I computed the mean nearest-neighbour distance and c-axis product of resistivity and mean free path of 9 crystals of space group R3m at the PBEsol level with VASP, and the table below summarizes the values. The column with the mean atomic mass is determined by the formula of each crystal rather than by the calculations.

```
crystal,mean nearest-neighbour distance (Å),mean atomic mass (u),c-axis product of resistivity and mean free path (×10⁻¹⁶ Ω m²)
ZrNbCN,2.2330,52.54,12.8
HfTiSiC,2.2975,66.61,15.4
Nb3CN,2.1673,60.95,9.3
VWN,2.0513,82.93,8.7
WMoC,2.1093,97.27,11.5
Al2Cu2Ag,2.5941,57.79,11.6
HfTiN2,2.0125,63.59,12.6
Ti2Al2Cu,2.6867,42.65,71.4
Ge2SnPb,2.6780,117.79,71.1
```

There is a general tendency for the mean nearest-neighbour distance to be larger when the c-axis product of resistivity and mean free path is larger. This does not hold for HfTiN2 and Nb3CN. Although the c-axis product of resistivity and mean free path of HfTiN2 is larger (12.6 ×10⁻¹⁶ Ω m² compared with 9.3 ×10⁻¹⁶ Ω m²), its mean nearest-neighbour distance of 2.0125 Å is smaller than the 2.1673 Å of Nb3CN. I also find the tendency broken for ZrNbCN and Al2Cu2Ag. Here ZrNbCN has a c-axis product of resistivity and mean free path of 12.8 ×10⁻¹⁶ Ω m² and Al2Cu2Ag one of 11.6 ×10⁻¹⁶ Ω m², so the c-axis product of resistivity and mean free path of ZrNbCN is larger, but the mean nearest-neighbour distance of ZrNbCN is smaller, at 2.2330 Å against 2.5941 Å. The 4 crystals that contain nitrogen have a mean c-axis product of resistivity and mean free path of 10.8 ×10⁻¹⁶ Ω m², compared with 36.2 ×10⁻¹⁶ Ω m² for the others. I obtain the largest c-axis product of resistivity and mean free path for Ti2Al2Cu, with 71.4 ×10⁻¹⁶ Ω m², and the smallest for VWN, with 8.7 ×10⁻¹⁶ Ω m². WMoC and Al2Cu2Ag have nearly the same c-axis product of resistivity and mean free path (11.5 ×10⁻¹⁶ Ω m² and 11.6 ×10⁻¹⁶ Ω m²), but clearly different mean nearest-neighbour distances (2.1093 Å and 2.5941 Å).